### Crystals that contain fluorine: band gap and effective hole mass

Here we turn to 9 crystals that contain fluorine. Their band gap and effective hole mass, as calculated with SCAN in GPAW, are listed in the table that follows.

```
crystal  structure  band gap (eV)  hole mass (mₑ)
CaF2      fluorite          7.965           1.975
SrF2      fluorite          7.509           2.254
CsF      rock salt          6.036           1.962
Tl2SiF6      Fm-3m          5.270           1.173
K3SF         Pm-3m          3.143           1.087
K3TeF        Pm-3m          3.140           0.751
K3SeF        Pm-3m          2.992           0.919
TlF      rock salt          2.251           0.491
InF      rock salt          1.136           0.272
```

On the whole, crystals with a larger band gap also tend to have a larger effective hole mass, although the trend is not without exceptions. CaF2 is one case that doesn't fit. Its band gap of 7.965 eV is larger than the 7.509 eV of SrF2. Its effective hole mass of 1.975 mₑ is smaller than the 2.254 mₑ of SrF2. Consider K3SF 1.087 mₑ, K3SeF 0.919 mₑ, K3TeF 0.751 mₑ. Here one element moves down its group of the periodic table, and the effective hole mass drops steadily from one member to the next. The effective hole mass is largest for SrF2, where it reaches 2.254 mₑ, and smallest for InF, where it comes to 0.272 mₑ.